The table lists the transverse speed of sound, minimum optical phonon frequency and Poisson's ratio of 9 crystals of space group Im-3m, all calculated with PET-OMat-S in UPET 0.3.1.

| crystal | transverse speed of sound (km/s) | min. optical phonon at Γ (cm⁻¹) | Poisson's ratio |
|---|---|---|---|
| InNi4Ge3 | 1.2 | −44.4 | 0.45 |
| AlNi4Ge3 | 1.5 | 11.5 | 0.43 |
| Zr4Pt7Ge6 | 1.4 | −87.0 | 0.42 |
| Mg7Pd3 | 2.1 | −57.4 | 0.36 |
| MnGa4Ir3 | 2.1 | 91.0 | 0.34 |
| Al7Pd3 | 2.9 | 60.5 | 0.33 |
| CoW7 | 2.6 | 88.4 | 0.31 |
| Li4Pt | 2.0 | −182.8 | 0.31 |
| Al4RhRu3 | 3.6 | 107.4 | 0.28 |

The transverse speed of sound and the minimum optical phonon frequency mostly go up together in this table. Li4Pt and InNi4Ge3 break the tendency. The transverse speed of sound is higher for Li4Pt (2.0 km/s, against 1.2 km/s), while the minimum optical phonon frequency is lower for Li4Pt (−182.8 cm⁻¹, against −44.4 cm⁻¹). Compare also Mg7Pd3 and AlNi4Ge3: the transverse speed of sound is 2.1 km/s for Mg7Pd3 and 1.5 km/s for AlNi4Ge3, so Mg7Pd3 has the higher transverse speed of sound. The minimum optical phonon frequency, however, is lower for Mg7Pd3 (−57.4 cm⁻¹) than for AlNi4Ge3 (11.5 cm⁻¹). The 3 crystals that contain aluminium have a mean minimum optical phonon frequency of 59.8 cm⁻¹, while the others average −32.0 cm⁻¹. We write imaginary phonon frequencies here with a minus sign. Any such entry indicates that this form of the structure is unstable.